### Electron affinity, minimum direct gap and ionisation energy of films that contain nitrogen

This table covers 7 films that contain nitrogen. For each crystal it gives the electron affinity, minimum direct gap and ionisation energy. The values come from calculations with revTPSS, run in VASP. The geometries come from an earlier relaxation with PBE, a separate method.

\begin{tabular}{lrrrrr}
\hline
crystal & crystal structure & film & electron affinity (eV) & minimum direct gap (eV) & ionisation energy (eV) \\
\hline
ScGaN2(010) & Pmmn & 9.0 Å & 2.5 & 1.9 & 4.124 \\
Li2SnN2(10-11) & P-3m1 & 5.1 Å & 2.6 & 1.3 & 3.751 \\
YSc4N5(010) & Immm & 6.9 Å & 3.2 & 0.2 & 3.347 \\
Sc2GaN3(10-10) & P-3m1 & 8.2 Å & 3.4 & 1.0 & 4.189 \\
YSc2In2N5(110) & I4mm & 9.4 Å & 3.4 & 0.4 & 3.787 \\
BN(110) & zinc blende & 9.0 Å & 4.3 & 2.8 & 6.648 \\
AlIn2N3(100) & – & 10 Å, In at the surface & 4.3 & 0.8 & 5.142 \\
\hline
\end{tabular}

In most cases, the crystal with the higher ionisation energy also has the larger electron affinity. Compare ScGaN2(010) with YSc4N5(010). The ionisation energy is higher for ScGaN2(010) (4.124 eV against 3.347 eV). The electron affinity is smaller for ScGaN2(010) (2.5 eV against 3.2 eV). This runs against the tendency. The 4 crystals that contain scandium have a mean ionisation energy of 3.862 eV. The remaining crystals have a mean of 5.180 eV. The highest ionisation energy belongs to BN(110). The lowest ionisation energy belongs to YSc4N5(010). In ionisation energy, ScGaN2(010) and Sc2GaN3(10-10) hardly differ (4.124 eV and 4.189 eV). In electron affinity they differ clearly (2.5 eV and 3.4 eV).